## Crystals that contain silicon: mean nearest-neighbour distance, minimum direct gap and effective hole mass

VASP calculations with PBE gave the mean nearest-neighbour distance, minimum direct gap and effective hole mass of the 9 crystals that contain silicon tabulated below.

| crystal | mean nearest-neighbour distance (Å) | minimum direct gap (eV) | hole mass (mₑ) |
|---|---|---|---|
| HfSiC2 (Pm) | 1.9731 | 0.56 | 0.50 |
| BaZrSi3O9 (P-6c2) | 1.7518 | 4.78 | 2.57 |
| Si3SnO8 (P2/m) | 1.8283 | 2.72 | 1.38 |
| SiGe2SnO8 (P-1) | 1.8606 | 1.45 | 1.40 |
| Si4Ge (Imma) | 2.3810 | 0.49 | 0.19 |
| Si6Ge (R3m) | 2.3745 | 1.20 | 0.22 |
| TiSiO4 (I-4) | 1.6623 | 4.21 | 1.66 |
| BeCdSi2P4 (I-4) | 2.2754 | 1.45 | 0.31 |
| Si2Ge3 (R3m) | 2.4225 | 0.44 | 0.09 |

- As a rule, the effective hole mass is smaller where the mean nearest-neighbour distance is larger.
- The tendency fails for BaZrSi3O9 compared with TiSiO4: mean nearest-neighbour distance 1.7518 Å against 1.6623 Å, yet effective hole mass 2.57 mₑ against 1.66 mₑ, so its effective hole mass is larger despite its larger mean nearest-neighbour distance.
- The mean nearest-neighbour distance ranges from 1.6623 Å for TiSiO4 to 2.4225 Å for Si2Ge3.